## The maximum zone-centre phonon frequency without LO shift and volume per atom of crystals of three elements

In this table you will find 10 crystals of three elements. I computed their maximum zone-centre phonon frequency without LO shift and volume per atom with MACE-MPA-0, running MACE 0.3.16. The mean atomic mass is taken from the formula, so it is not a calculated result like the rest of the table.

```json
[
  {"crystal": "TaSi4C5", "structure": "Imm2", "mean atomic mass (u)": 35, "max. phonon at Γ, no LO shift (cm⁻¹)": 709, "volume per atom (Å³)": 11.3},
  {"crystal": "AlGa5N6", "structure": "R3", "mean atomic mass (u)": 38, "max. phonon at Γ, no LO shift (cm⁻¹)": 671, "volume per atom (Å³)": 11.5},
  {"crystal": "ScInO3", "structure": "R-3c", "mean atomic mass (u)": 42, "max. phonon at Γ, no LO shift (cm⁻¹)": 605, "volume per atom (Å³)": 12.8},
  {"crystal": "FeCo2Ni", "structure": "C2/m", "mean atomic mass (u)": 58, "max. phonon at Γ, no LO shift (cm⁻¹)": 272, "volume per atom (Å³)": 11.3},
  {"crystal": "AlCu2Ag", "structure": "Heusler", "mean atomic mass (u)": 65, "max. phonon at Γ, no LO shift (cm⁻¹)": 229, "volume per atom (Å³)": 14.1},
  {"crystal": "AlCuAg", "structure": "I4mm", "mean atomic mass (u)": 66, "max. phonon at Γ, no LO shift (cm⁻¹)": 230, "volume per atom (Å³)": 14.7},
  {"crystal": "Co3Cu3Sn2", "structure": "Pmm2", "mean atomic mass (u)": 76, "max. phonon at Γ, no LO shift (cm⁻¹)": 213, "volume per atom (Å³)": 13.5},
  {"crystal": "ZrAu4S4", "structure": "I-42m", "mean atomic mass (u)": 112, "max. phonon at Γ, no LO shift (cm⁻¹)": 288, "volume per atom (Å³)": 23.1},
  {"crystal": "Pt4Si3Ge", "structure": "R3m", "mean atomic mass (u)": 117, "max. phonon at Γ, no LO shift (cm⁻¹)": 303, "volume per atom (Å³)": 15.3},
  {"crystal": "TiTaIr4", "structure": "F-43m", "mean atomic mass (u)": 166, "max. phonon at Γ, no LO shift (cm⁻¹)": 293, "volume per atom (Å³)": 16.0}
]
```

Broadly, I see volume per atom and mean atomic mass rising and falling together here, in the sense that a larger volume per atom tends to come with a higher mean atomic mass. Not every pair fits. For AlGa5N6 and FeCo2Ni the volume per atom is 11.5 Å³ and 11.3 Å³, the mean atomic mass 38 u and 58 u, so AlGa5N6 has the lower mean atomic mass in spite of its larger volume per atom.